For 9 films with (100) faces I calculated the density of states near the Fermi level and work function with r2SCAN, using VASP 6.6.1, and collected the results below. Structures: relaxed earlier with PBEsol, then used as they were.

\begin{tabular}{lrrrr}
\hline
crystal & crystal structure & film & DOS within 0.2 eV of the Fermi level (states/eV per atom) & work function (eV) \\
\hline
Ti2Mo2CN3(100) & Imm2 & 7.2 Å & 0.47 & 3.67 \\
TiCoSi(100) & Pnma & 6.1 Å & 0.81 & 4.71 \\
Pt2Ge3(100) & Pnma & 8.2 Å & 0.55 & 4.96 \\
Ti2SiGe(100) & C2/m & 4.3 Å & 0.43 & 3.64 \\
TaNbRu2(100) & P2/m & 4.5 Å & 0.75 & 4.53 \\
RuO2(100) & P4\_2/mnm & 4.5 Å & 0.86 & 5.53 \\
NbVN2(100) & Imm2 & 4.3 Å & 0.79 & 3.85 \\
Sc2Ni2Sn(100) & P4/mbm & 10.5 Å & 0.49 & 3.18 \\
FeNi(100) & Pmmn & 3.8 Å & 0.80 & 3.91 \\
\hline
\end{tabular}

On the whole, work function goes up with density of states near the Fermi level: where the density of states near the Fermi level is higher, the work function tends to be larger too. Compare FeNi(100) and Pt2Ge3(100): FeNi(100) has a density of states near the Fermi level of 0.80 states/eV per atom and Pt2Ge3(100) one of 0.55 states/eV per atom, so FeNi(100) has the higher density of states near the Fermi level. Its work function is smaller, though: 3.91 eV for FeNi(100), 4.96 eV for Pt2Ge3(100). Of all the crystals here, Ti2SiGe(100) has the lowest density of states near the Fermi level, 0.43 states/eV per atom, and RuO2(100) the highest, 0.86 states/eV per atom.